**Computed band gap and formation energy: crystals that contain cadmium**

This table holds calculated band gap and formation energy of 9 crystals that contain cadmium. Method: PBE+D3(BJ), program: GPAW 26.7.0. The mean atomic mass is not a calculated result. It follows from the formula.

| crystal | structure | band gap (eV) | mean atomic mass (u) | formation energy (eV/atom) |
|---|---|---|---|---|
| CdSiN2 | P-6m2 | 0.00 | 42 | 0.98 |
| CdHgPF | P-6m2 | 0.00 | 91 | -0.64 |
| In2CdAg2S5 | P3m1 | 0.00 | 72 | -0.31 |
| HgCdSe2 | P6_3mc | 0.00 | 118 | -0.37 |
| Cd3Sn5O8 | Imm2 | 0.26 | 66 | -1.10 |
| CdSn5O6 | Cm | 0.37 | 67 | -1.27 |
| Zn2CdSnO4 | Imm2 | 0.46 | 53 | -1.01 |
| CdSnO2 | P2_1/m | 0.47 | 66 | -1.13 |
| CdPb3O4 | P4mm | 1.40 | 100 | -1.01 |

- Among the 5 crystals that contain oxygen, the mean band gap is 0.59 eV. Among the others it is 0.00 eV.
- Crystals with a larger band gap mostly have a lower formation energy.
- CdPb3O4 does not fit this trend. Its band gap is larger than that of CdSn5O6 (1.40 eV against 0.37 eV), yet its formation energy is higher (-1.01 eV/atom against -1.27 eV/atom).